## Volume per atom and net spin moment per atom of crystals that contain cobalt

We calculated the volume per atom and net spin moment per atom of 14 crystals that contain cobalt with PBE, using VASP. The results are summarized in the table. The column for mean atomic mass needs no calculation, since the formula determines it.

| crystal | volume per atom (Å³) | net moment per atom (μB) | mean atomic mass (u) |
|---|---|---|---|
| Co7Hg5C3 (Pmma) | 13.20 | 0.2 | 96.8 |
| Y6CoNi (Pmc2_1) | 26.07 | 0.0 | 81.4 |
| La2CrGa5Co2 (Ibam) | 18.65 | 0.0 | 79.6 |
| Co6Mo6B (Fd-3m) | 12.42 | 0.1 | 72.3 |
| TiAl2Co2W (C222_1) | 13.35 | 0.0 | 67.3 |
| Co3PdSiGe (Pmma) | 12.37 | 0.2 | 64.0 |
| Zn3Ga4Co7 (R3) | 12.39 | 0.5 | 63.4 |
| NbAlCoNi (P4mm) | 13.01 | 0.0 | 59.4 |
| MnCo2Ni (Pmm2) | 11.13 | 1.4 | 57.9 |
| MnFeCoNi (P2/m) | 11.05 | 1.4 | 57.1 |
| SrCo4B (Pnma) | 13.46 | 0.7 | 55.7 |
| Sc3CoSiGe (Pnma) | 18.24 | 0.0 | 49.1 |
| ZrTiCo2O6 (R3) | 11.05 | 0.6 | 35.3 |
| FeCoB2 (Pmn2_1) | 7.87 | 0.3 | 34.1 |

Of all entries, FeCoB2 shows the smallest volume per atom, 7.87 Å³, while Y6CoNi shows the largest, 26.07 Å³. In most cases, a crystal whose net spin moment per atom is larger has a smaller volume per atom. One exception is SrCo4B. Its net spin moment per atom of 0.7 μB is larger than the 0.2 μB of Co3PdSiGe, but its volume per atom, 13.46 Å³, is larger than that of Co3PdSiGe, 12.37 Å³.